## Band gaps calculated for crystals that contain mercury

The band gaps shown here were obtained from SCAN calculations in GPAW 26.7.0 for 10 crystals that contain mercury. Before these calculations, all structures had been relaxed with PBE. Unlike the other columns, the mean atomic mass did not come from the calculations, since it follows from the formula alone.

| crystal | structure | band gap (eV) | mean atomic mass (u) |
|---|---|---|---|
| AgHgAsS3 | Cc | 1.40 | 79.93 |
| Cu2HgI4 | P-42m | 0.40 | 119.33 |
| CdHgTeSe | Pmm2 | 0.00 | 129.89 |
| Zn2CdHgS4 | P3m1 | 0.96 | 71.50 |
| Hg2SeS | P-4m2 | 0.00 | 128.05 |
| LiCuHgI4 | P222 | 0.83 | 111.24 |
| Zn2BeHgS4 | P3m1 | 1.37 | 58.58 |
| Be3HgSeS3 | P3m1 | 1.50 | 50.35 |
| LuHg | CsCl type | 0.00 | 187.78 |
| MgHgSe2 | P6_3mc | 0.51 | 95.71 |

For the 5 crystals that contain sulfur, the mean band gap came to 1.05 eV, compared with 0.35 eV for all the others. I found that a larger band gap usually went together with a lower mean atomic mass. This did not hold for AgHgAsS3 and Zn2CdHgS4. The band gap of AgHgAsS3 was larger, 1.40 eV against 0.96 eV, yet its mean atomic mass was higher, 79.93 u against 71.50 u.